**Density, formation energy and mean nearest-neighbour distance of crystals of space group R-3m**

I ran r2SCAN calculations in VASP for 15 crystals of space group R-3m. The table gives their density, formation energy and mean nearest-neighbour distance.

| crystal | density (g/cm³) | formation energy (eV/atom) | mean nearest-neighbour distance (Å) |
|---|---|---|---|
| Sc5Al3N8 | 4.2 | -1.8636 | 2.153 |
| Li3Fe3PtO8 | 5.7 | -1.6407 | 2.057 |
| BaPd4O8 | 5.5 | -0.8900 | 2.098 |
| VGaS2 | 4.3 | -0.7193 | 2.420 |
| Y6AlGaC2 | 4.7 | -0.6218 | 2.635 |
| LaIr3 | 16.0 | -0.6042 | 2.751 |
| NaTaAs2 | 7.0 | -0.5325 | 2.711 |
| SnPb4Te5 | 7.7 | -0.4611 | 3.244 |
| MgZn3C4N8 | 3.7 | -0.3197 | 1.465 |
| Al2TeS | 4.2 | -0.3089 | 2.711 |
| ZnSnTe2 | 6.6 | -0.2312 | 2.970 |
| CoCu5S8 | 4.7 | -0.2081 | 2.258 |
| BiSb3 | 7.2 | -0.0023 | 2.937 |
| NbRu | 10.2 | 0.0461 | 2.756 |
| CuMo | 9.5 | 0.3789 | 2.656 |

Crystals with a larger mean nearest-neighbour distance mostly have a higher density as well. It is a tendency, not a strict rule. Compare Al2TeS with Li3Fe3PtO8. Al2TeS has the larger mean nearest-neighbour distance of the two, 2.711 Å against 2.057 Å. Its density is still lower, 4.2 g/cm³ against 5.7 g/cm³.

ZnSnTe2 and CuMo also go against the tendency. With 2.970 Å against 2.656 Å, ZnSnTe2 has the larger mean nearest-neighbour distance. Its density of 6.6 g/cm³ is still lower than the 9.5 g/cm³ of CuMo. The mean nearest-neighbour distance hardly differs between Al2TeS and NbRu (2.711 Å and 2.756 Å). The density does: 4.2 g/cm³ for Al2TeS, 10.2 g/cm³ for NbRu.